### Crystals of space group Pnma, calculated effective electron mass, effective hole mass and mean nearest-neighbour distance

Values of effective electron mass, effective hole mass and mean nearest-neighbour distance for 11 crystals of space group Pnma are given below. They were calculated with VASP 6.6.1 at the PBE level.

```
crystal   electron mass (mₑ)  hole mass (mₑ)  mean nearest-neighbour distance (Å)
LaTeBr                 0.572           0.505                               3.1899
LaTeCl                 0.536           0.623                               3.1177
Sc2PbTe4               0.518           0.363                               2.9585
Bi2Se3                 0.269           0.599                               2.7974
Mg3PN                  0.278           0.294                               2.2275
LaScO3                 1.329           1.049                               2.1715
Al2O3                  0.346           1.239                               1.8806
Mg2SiO4                0.405           2.210                               1.7725
BeAl2O4                0.415           1.135                               1.7044
SrCO3                  0.621           2.574                               1.5427
FeHO2                  2.438           1.441                               1.4342
```

For LaTeBr the mean nearest-neighbour distance is 3.1899 Å, the largest value here. For FeHO2 it is 1.4342 Å, the smallest value. The mean nearest-neighbour distance and the effective hole mass tend to move in opposite directions in this table. An exception: LaTeCl has a larger mean nearest-neighbour distance than Mg3PN (3.1177 Å against 2.2275 Å), yet its effective hole mass of 0.623 mₑ is larger than the 0.294 mₑ of Mg3PN.